### Table of elastic constant C44, elastic constant C12, Fermi velocity and Poisson's ratio for elemental crystals

This table holds calculated elastic constant C44, elastic constant C12, Fermi velocity and Poisson's ratio for 9 elemental crystals, obtained with optB88-vdW in SIESTA.

```
crystal	structure	C44 (GPa)	C12 (GPa)	mean Fermi velocity (×10⁵ m/s)	Poisson's ratio
Na	bcc	7.07	8.4	11.35	0.31
Li	fcc	13.42	13.1	7.95	0.32
Li	bcc	13.08	13.8	8.41	0.35
La	fcc	22.36	23.3	4.40	0.28
Mg	fcc	18.60	26.0	11.11	0.31
Pm	fcc	30.58	34.7	4.51	0.29
Cd	R-3m	17.28	40.5	14.14	0.41
Pt	fcc	67.09	223.4	3.94	0.41
Ir	fcc	238.74	233.6	7.65	0.25
```

On the whole, the elastic constant C12 rose with the elastic constant C44, though not in every case. This did not hold for La and Cd. La had a higher elastic constant C44 (22.36 GPa, against 17.28 GPa for Cd), and yet its elastic constant C12 was lower: 23.3 GPa against 40.5 GPa. At the top of the range in elastic constant C44 stood Ir with 238.74 GPa, and at the bottom Na with 7.07 GPa.